**The outward shift of the neighbours, maximum shift of a host atom and defect formation energy of point defects in crystals that contain zirconium**

The outward shift of the neighbours, maximum shift of a host atom and defect formation energy of 16 point defects in crystals that contain zirconium were calculated with PET-OMAD-S by means of UPET 0.3.1. The values are reported in the table below.

```
crystal,crystal structure,defect,mean outward shift of neighbours (Å),max. shift of a host atom (Å),defect formation energy (eV)
ZrTaC2,Pmm2,"C vacancy (site 3 of 6), cell of 23 atoms",0.1,0.097,1.227
Zr4HfTiSi4,P4/m,"Zr vacancy, cell of 29 atoms",0.0,0.096,4.175
ZrHf3N4,Pm-3m,"Zr vacancy, cell of 31 atoms",0.0,0.057,2.853
Zr,P6/mmm,"Zr vacancy (14-fold site), cell of 35 atoms",0.0,0.025,2.589
ZrHf3Mo8,R3m,"Hf vacancy (next to 3 Hf, 12 Mo and 1 Zr), cell of 35 atoms",0.0,0.028,4.957
Zr2HfTiSi8,Cm,"Ti-on-Si antisite (site 3 of 6), cell of 24 atoms",0.1,0.169,1.148
Zr2CN,P4/mmm,"Zr vacancy (next to 2 C and 4 N), cell of 31 atoms",0.1,0.103,5.437
Zr2HfAlC4,Pmmm,"C vacancy (next to 2 Al, 2 Hf and 2 Zr), cell of 31 atoms",0.2,0.231,-0.956
ZrTiN2,R-3m,"Ti-on-Zr antisite, cell of 28 atoms",-0.1,0.055,0.102
Zr2HfN3,P-3m1,"N vacancy (next to 3 Hf and 3 Zr), cell of 23 atoms",0.0,0.043,3.378
Zr2TaC,P6_3/mmc,"C vacancy, cell of 31 atoms",0.0,0.043,2.050
ZrAl3,I4/mmm,"Al vacancy (site 2 of 3), cell of 31 atoms",0.0,0.083,2.086
ZrHfCN,R3m,"Zr-on-Hf antisite, +2% biaxial strain in the (0001) plane, cell of 28 atoms",0.0,0.031,0.036
Zr4Al2CN,P-3m1,"C-on-N antisite, cell of 32 atoms",0.0,0.066,1.778
ZrZn4As2P2,P4/mmm,"As vacancy (4-fold site), cell of 35 atoms",0.2,0.609,2.650
ZrOs,CsCl type,"Zr vacancy, cell of 31 atoms",0.0,0.097,4.454
```

Among the crystals listed, the Zr vacancy in Zr2CN has the highest defect formation energy, at 5.437 eV, whereas the lowest defect formation energy, -0.956 eV, belongs to the C vacancy in Zr2HfAlC4. When the entries are compared, no systematic connection is found between the outward shift of the neighbours and the defect formation energy. A mean defect formation energy of 0.969 eV is obtained for the 3 crystals that contain aluminium, as compared with 2.697 eV for the others. The defects are neutral, and their energies refer to atoms exchanged with the pure elements.